## Maximum atomic spin moment and maximum gap near the Fermi level of point defects in crystals that contain oxygen

For 10 point defects in crystals that contain oxygen we now have maximum atomic spin moment and maximum gap near the Fermi level, calculated at the PBE level in CP2K. They are all in the table. Before these calculations, all structures had been relaxed with PBEsol.

| crystal | crystal structure | defect | max. spin moment of an atom (μB) | max. gap near the Fermi level (eV) |
|---|---|---|---|---|
| RbCuO | I4/mmm | Mn-doped, cell of 36 atoms | 3.935 | 0.69 |
| ZnCr2O4 | spinel | O vacancy, cell of 27 atoms | 3.125 | 1.22 |
| VPbO3 | P4mm | N-doped, cell of 30 atoms | 0.985 | 0.42 |
| NaLiNb2O6 | R3 | 16.7% N | 0.849 | 1.10 |
| GeO2 | I4_1/amd | N-doped, cell of 30 atoms | 0.832 | 1.41 |
| ZrGePb2O6 | I4mm | 16.7% N | 0.793 | 1.45 |
| Zr3HfO8 | P-4m2 | Zr vacancy (site 1 of 2), cell of 47 atoms | 0.740 | 3.35 |
| Ba2ScCuO4 | P4/mmm | Sc interstitial, cell of 33 atoms | 0.738 | 0.79 |
| HfTi3O8 | Cm | 16.7% Sb | 0.267 | 2.70 |
| SiGeO4 | C222_1 | Ag-doped, cell of 24 atoms | 0.246 | 1.80 |

The Zr vacancy in Zr3HfO8 comes out with the largest maximum gap near the Fermi level, 3.35 eV. The smallest maximum gap near the Fermi level belongs to N-doped VPbO3, at 0.42 eV. Roughly speaking, maximum gap near the Fermi level runs against maximum atomic spin moment: a larger maximum atomic spin moment mostly goes with a smaller maximum gap near the Fermi level. Not every pair follows it. For N-doped GeO2 the maximum atomic spin moment is 0.832 μB and for the Sc interstitial in Ba2ScCuO4 it is 0.738 μB, but the maximum gap near the Fermi level of N-doped GeO2 (1.41 eV) is larger than that of the Sc interstitial in Ba2ScCuO4 (0.79 eV). With maximum atomic spin moment values of 0.740 μB and 0.738 μB, the Zr vacancy in Zr3HfO8 and the Sc interstitial in Ba2ScCuO4 are almost level, yet their maximum gaps near the Fermi level differ clearly (3.35 eV against 0.79 eV).